All net spin moment per atom, density of states near the Fermi level and surface energy values in the following table come from PBE calculations in GPAW. The table covers 15 films with (010) faces.

| crystal | crystal structure | film | net moment per atom (μB) | DOS within 0.2 eV of the Fermi level (states/eV per atom) | surface energy (J/m²) |
|---|---|---|---|---|---|
| FeCo(010) | Amm2 | 4.0 Å | 2.25 | 0.864 | 2.236 |
| Fe3Pd(010) | Cmmm | 8.4 Å | 2.14 | 0.824 | 1.711 |
| Co2Rh(010) | Immm | 3.6 Å | 1.63 | 1.260 | 2.218 |
| FeCo2Pt3(010) | C2/m | 7.6 Å | 1.36 | 1.131 | 2.107 |
| NbMn(010) | Cmmm | 6.8 Å | 0.58 | 0.990 | 1.930 |
| NbMnP(010) | Pnma | 3.6 Å | 0.54 | 0.781 | 2.369 |
| FeCoB2(010) | Amm2 | 5.7 Å | 0.45 | 0.847 | 3.163 |
| FeNiB2(010) | Amm2 | 4.4 Å | 0.44 | 0.758 | 2.927 |
| FeSb2(010) | Pnnm | 16.3 Å | 0.40 | 0.832 | 0.928 |
| ZrTiCrN3(010) | Imm2 | 6.6 Å | 0.38 | 0.361 | 1.121 |
| TaVSe4(010) | Cmmm | 8.9 Å | 0.30 | 0.687 | 0.136 |
| CoRhAs(010) | Pnma | 7.6 Å | 0.25 | 1.033 | 1.478 |
| TiVO4(010) | Cmmm | 9.9 Å | 0.17 | 0.346 | 0.366 |
| MgCu2O3(010) | Pmmn | 9.5 Å | 0.12 | 0.406 | 1.190 |
| TiTaO4(010) | Cmmm | 13.6 Å | 0.12 | 0.416 | 0.415 |

A mean net spin moment per atom of 0.14 μB holds for the 3 crystals that contain oxygen, and one of 0.89 μB for all others. I see a tendency for net spin moment per atom and density of states near the Fermi level to go up together, with some exceptions. Among the exceptions I count NbMnP(010) and CoRhAs(010). Here the crystal with the larger net spin moment per atom, NbMnP(010) (0.54 μB against 0.25 μB), has the lower density of states near the Fermi level (0.781 states/eV per atom against 1.033 states/eV per atom).